We start from a table of 7 crystals of the CsCl type. The columns give the Fermi velocity and density of states near the Fermi level, which were obtained from PBEsol calculations run in PySCF 2.15.1. The atomic positions and cell shapes were taken from a relaxation with r2SCAN.

<table>
<tr><th>crystal</th><th>mean Fermi velocity (×10⁵ m/s)</th><th>DOS within 0.2 eV of the Fermi level (states/eV per atom)</th></tr>
<tr><td>CdAg</td><td>15.64</td><td>0.25</td></tr>
<tr><td>PbSe</td><td>5.11</td><td>0.49</td></tr>
<tr><td>SnSe</td><td>6.99</td><td>0.52</td></tr>
<tr><td>GeSe</td><td>7.74</td><td>0.59</td></tr>
<tr><td>AlRu</td><td>5.73</td><td>0.77</td></tr>
<tr><td>VCu</td><td>2.15</td><td>1.06</td></tr>
<tr><td>VRh</td><td>3.06</td><td>1.43</td></tr>
</table>

The highest density of states near the Fermi level in the table belongs to VRh (1.43 states/eV per atom). The lowest belongs to CdAg (0.25 states/eV per atom). Now compare density of states near the Fermi level with Fermi velocity. On the whole, the crystals with a higher density of states near the Fermi level are the ones whose Fermi velocity is lower. An exception appears with GeSe and PbSe. Although GeSe has the higher density of states near the Fermi level (0.59 states/eV per atom against 0.49 states/eV per atom), its Fermi velocity of 7.74 ×10⁵ m/s is higher than the 5.11 ×10⁵ m/s of PbSe. Among the crystals, 3 contain selenium. Their density of states near the Fermi level averages 0.53 states/eV per atom, and that of the other crystals averages 0.88 states/eV per atom.